For 13 films with (100) faces that contain phosphorus the table gives mean nearest-neighbour distance, minimum direct gap and surface energy, each value calculated at the PBE level with VASP.

| crystal | crystal structure | film | mean nearest-neighbour distance (Å) | minimum direct gap (eV) | surface energy (J/m²) |
|---|---|---|---|---|---|
| Na5SrCaP3(100) | I-4m2 | 5.0 Å | 2.842 | 0.66 | 0.33 |
| Ga3Sb2P(100) | I-4m2 | 8.5 Å | 2.527 | 0.34 | 0.46 |
| Ga3SbAsP(100) | Imm2 | 8.2 Å | 2.460 | 0.63 | 0.52 |
| Al6Sb2AsP3(100) | C2 | 12.3 Å | 2.435 | 0.91 | 0.60 |
| Al5As4P(100) | Imm2 | 6.0 Å | 2.425 | 0.56 | 0.79 |
| AlGa2SbP2(100) | I-4m2 | 8.1 Å | 2.415 | 0.81 | 0.60 |
| Ga3In2P5(100) | Imm2 | 8.0 Å | 2.400 | 1.43 | 0.63 |
| Al2InP3(100) | Imm2 | 8.0 Å | 2.385 | 1.73 | 0.75 |
| Al3AsP2(100) | Imm2 | 11.8 Å | 2.376 | 1.41 | 0.82 |
| AlGa2P3(100) | Cmc2_1 | 5.8 Å | 2.350 | 1.54 | 0.69 |
| Ga5SbP4(100) | Imm2 | 4.0 Å | 2.347 | 1.72 | 0.48 |
| KLi2PS4(100) | I-42m | 9.8 Å | 2.307 | 2.58 | 0.26 |
| Al5P4N(100) | Imm2 | 3.7 Å | 2.109 | 2.48 | 0.62 |

Looking across the table, a larger minimum direct gap tends to come with a smaller mean nearest-neighbour distance. Compare Na5SrCaP3(100) with Al5As4P(100). The minimum direct gap is larger for Na5SrCaP3(100) (0.66 eV against 0.56 eV), but the mean nearest-neighbour distance of Na5SrCaP3(100) is larger (2.842 Å against 2.425 Å). The 5 crystals that contain antimony have a mean minimum direct gap of 0.88 eV, while the others average 1.55 eV.